Table of density, bulk modulus, longitudinal speed of sound and Debye temperature: crystals that contain phosphorus

Calculated with PET-OMat-S in UPET, the density, bulk modulus, longitudinal speed of sound and Debye temperature of 13 crystals that contain phosphorus are collected in the table below.

| crystal | density (g/cm³) | bulk modulus (GPa) | longitudinal speed of sound (km/s) | elastic Debye temperature (K) |
|---|---|---|---|---|
| Al2PN (Ima2) | 2.70 | 111 | 8.45 | 636.49 |
| Al4PN3 (Pm) | 2.95 | 145 | 9.39 | 766.81 |
| GaIn2P3 (P3m1) | 4.42 | 62 | 4.95 | 317.88 |
| Ga2In3As3P2 (Imm2) | 4.94 | 56 | 4.46 | 283.82 |
| In5As3P2 (Imm2) | 5.05 | 52 | 4.21 | 257.47 |
| In3AsPN (P3m1) | 5.41 | 63 | 4.27 | 258.42 |
| SnP (rock salt) | 5.67 | 66 | 4.61 | 317.27 |
| In6PN5 (Cm) | 6.22 | 103 | 5.09 | 339.46 |
| MnMoP2 (P-3m1) | 6.52 | 165 | 6.84 | 556.72 |
| Nb4AsP3 (Pmm2) | 6.75 | 176 | 6.78 | 500.60 |
| TaVMo2P4 (Pmm2) | 7.81 | 191 | 6.74 | 537.07 |
| PtP2 (Pa-3) | 9.00 | 165 | 6.01 | 478.51 |
| OsAsP (P2_12_12) | 10.11 | 186 | 5.79 | 439.69 |

The bulk modulus and the density mostly rise together across the table. Al2PN and In5As3P2 run against this tendency: Al2PN has the higher bulk modulus (111 GPa against 52 GPa), yet its density is lower, 2.70 g/cm³ against 5.05 g/cm³.

For the rest of the table the mean density is 6.70 g/cm³, compared with 4.32 g/cm³ for the 4 crystals that contain nitrogen. At 10.11 g/cm³, the density of OsAsP is the highest in the set, and at 2.70 g/cm³, that of Al2PN is the lowest.

Whether every one of these crystals can be made is not settled by such calculations. Some are known only on paper.